Here are mean nearest-neighbour distance and band gap for 10 crystals of space group Fm-3m that contain chlorine. All values come from r2SCAN calculations run in GPAW 26.7.0.

| crystal | mean nearest-neighbour distance (Å) | band gap (eV) |
|---|---|---|
| Cs3ScCl6 | 2.87 | 4.6 |
| Cs2ZrCl6 | 2.75 | 4.1 |
| Rb2ZrCl6 | 2.72 | 4.0 |
| Cs2LiInCl6 | 2.77 | 3.5 |
| Cs2GeCl6 | 2.61 | 2.6 |
| Rb2AgSbCl6 | 2.86 | 1.6 |
| K2CuSbCl6 | 2.72 | 0.8 |
| Tl2WCl6 | 2.61 | 0.0 |
| Tl2MoCl6 | 2.63 | 0.0 |
| K2TaCl6 | 2.64 | 0.0 |

There is a general tendency for a larger mean nearest-neighbour distance to come with a larger band gap. Rb2AgSbCl6 and Rb2ZrCl6 don't fit this. The mean nearest-neighbour distance of Rb2AgSbCl6 is larger (2.86 Å vs. 2.72 Å), but its band gap of 1.6 eV is smaller than the 4.0 eV of Rb2ZrCl6.

K2TaCl6 and Cs2GeCl6 are another exception: K2TaCl6 has the larger mean nearest-neighbour distance (2.64 Å against 2.61 Å), yet its band gap is smaller than that of Cs2GeCl6 (0.0 eV against 2.6 eV). Mean band gap: 3.7 eV for the 4 crystals that contain caesium, 1.1 eV for all others.